**Crystals of two elements: maximum zone-centre phonon frequency without LO shift and volume per atom**

For 7 crystals of two elements I calculated the maximum zone-centre phonon frequency without LO shift and volume per atom with r2SCAN, running the calculations in the unnamed code. The table lists the results.

| crystal | structure | max. phonon at Γ, no LO shift (cm⁻¹) | volume per atom (Å³) |
|---|---|---|---|
| YN | P6_3/mmc | 438.52 | 17.15 |
| SrGe4 | I4/mmm | 193.49 | 22.63 |
| SnO2 | P2_1/c | 829.68 | 13.88 |
| CO2 | P2_1/c | 1422.05 | 7.39 |
| Si4Sn | C2/m | 494.29 | 22.70 |
| Sc2Al | P6_3/mmc | 309.38 | 21.26 |
| Th2Ga | I4/mcm | 157.79 | 27.72 |

The maximum zone-centre phonon frequency without LO shift ranges from 157.79 cm⁻¹ for Th2Ga up to 1422.05 cm⁻¹ for CO2. As a rule, the volume per atom is smaller where the maximum zone-centre phonon frequency without LO shift is higher, though not in every case. Si4Sn has a higher maximum zone-centre phonon frequency without LO shift than Sc2Al (494.29 cm⁻¹ against 309.38 cm⁻¹), yet its volume per atom is larger (22.70 Å³ against 21.26 Å³).